**Bulk modulus, shear modulus, volume per atom and formation energy for crystals that contain palladium**

The calculations covered 6 crystals that contain palladium. They were done in UPET 0.3.1 with PET-OMat-S. The table records the bulk modulus, shear modulus, volume per atom and formation energy for each.

| crystal | bulk modulus (GPa) | shear modulus (GPa) | volume per atom (Å³) | formation energy (eV/atom) |
|---|---|---|---|---|
| V2FePd (P4/mmm) | 195.54 | 63.52 | 13.00 | -0.1611 |
| Co2NiPd (Pmm2) | 175.06 | 75.82 | 12.10 | 0.0658 |
| AuPd3 (Cu3Au type) | 161.29 | 38.00 | 15.92 | -0.0656 |
| NiPd3Pt4Si8 (Pm) | 158.19 | 62.40 | 14.86 | -0.5897 |
| Pd3PtSi2Ge2 (Pm) | 138.92 | 48.04 | 15.92 | -0.5049 |
| Pd3Sn2Sb2 (Cm) | 85.07 | 24.33 | 21.53 | -0.4137 |

Pd3Sn2Sb2 had the largest volume per atom in the table, 21.53 Å³. Co2NiPd had the smallest, 12.10 Å³. A higher shear modulus generally went with a smaller volume per atom. This was a tendency, not a strict rule.